Crystals of space group I4_1/a: calculated linear thermal expansion coefficient at 300 K and lattice parameter c

We used VASP 6.6.1 with PBEsol to calculate the linear thermal expansion coefficient at 300 K and lattice parameter c of 9 crystals of space group I4_1/a, and the table summarizes what came out.

```
crystal	linear thermal expansion at 300 K (×10⁻⁶/K)	c (Å)
BiPO4	9.98	11.65
CaWO4	10.70	11.25
GeSnO4	6.72	10.71
BaWO4	11.96	12.53
SnSiO4	6.53	10.70
HfGeO4	4.36	10.44
KTcO4	42.66	12.59
HfSiO4	4.23	10.36
ZrGeO4	4.43	10.54
```

At one end of the range sits KTcO4, whose linear thermal expansion coefficient at 300 K is 42.66 ×10⁻⁶/K, and at the other end sits HfSiO4, with 4.23 ×10⁻⁶/K. On the whole, crystals with a larger linear thermal expansion coefficient at 300 K also tend to have a larger lattice parameter c, although the trend is not without exceptions. CaWO4 and BiPO4 go against this tendency: with a linear thermal expansion coefficient at 300 K of 10.70 ×10⁻⁶/K, CaWO4 exceeds BiPO4 (9.98 ×10⁻⁶/K) in this respect, yet its lattice parameter c, 11.25 Å, is smaller than that of BiPO4, 11.65 Å.